Crystals that contain selenium: minimum direct gaps

Here are minimum direct gaps for 10 crystals that contain selenium. None of these are measured. They were calculated with GLLB-SC in GPAW. Before these calculations, the structures had been relaxed with rev-vdW-DF2. Unlike the other columns, the mean atomic mass is not computed. The formula gives it.

```
crystal	structure	minimum direct gap (eV)	mean atomic mass (u)
TiSn2SeS5	P3m1	0.72	58.28
GaIn3Se4	P3m1	0.87	91.26
WMo3Se8	Pmm2	1.56	91.95
GeSnTeSe	Pm	0.94	99.48
Mo4Te5Se3	P3m1	0.83	104.89
Sb2TeSe2	R3m	0.53	105.81
WMo3Te5Se3	P3m1	0.73	112.22
SnPbSe2	P4mm	0.94	120.96
W4Te7Se	P3m1	0.86	142.29
Bi2Te2Se	R3m	0.93	150.43
```

The minimum direct gap ranges from 0.53 eV for Sb2TeSe2 to 1.56 eV for WMo3Se8. Sorting by mean atomic mass gives no clear order in minimum direct gap. The two look unrelated in this set. GaIn3Se4 and WMo3Se8 have nearly the same mean atomic mass: 91.26 u and 91.95 u. Their minimum direct gap differs clearly: 0.87 eV against 1.56 eV.